For 9 crystals of four elements, the minimum direct gaps given here were computed with r2SCAN+rVV10, using VASP. Before these calculations, each structure was relaxed with PBEsol. The mean atomic mass in the table is not a calculated result but follows directly from the chemical formula.

| crystal | structure | minimum direct gap (eV) | mean atomic mass (u) |
|---|---|---|---|
| Pb4TeSe2S | Cm | 0.7 | 143 |
| Zn2Pb2Te3S | Pm | 0.7 | 120 |
| ZrTi2Pb3O9 | Pmm2 | 2.6 | 64 |
| SrZr2PbO6 | I-42m | 3.9 | 57 |
| Ba3SrNb2O9 | P-3m1 | 3.5 | 55 |
| Sr2HfTiO6 | I4/m | 3.2 | 50 |
| BaCaTi2O6 | Pmm2 | 2.8 | 37 |
| Al4GaInN6 | Cm | 2.9 | 31 |
| Al2AsPO8 | I-4 | 5.3 | 24 |

Crystals with a larger minimum direct gap tend to have a lower mean atomic mass, though the trend is not strict. Among the crystals that break the pattern are SrZr2PbO6 and BaCaTi2O6, where a larger minimum direct gap for SrZr2PbO6 (3.9 eV against 2.8 eV) goes with a higher mean atomic mass (57 u against 37 u). Averaged over the 6 crystals that contain oxygen, the minimum direct gap is 3.5 eV, against 1.4 eV for the rest.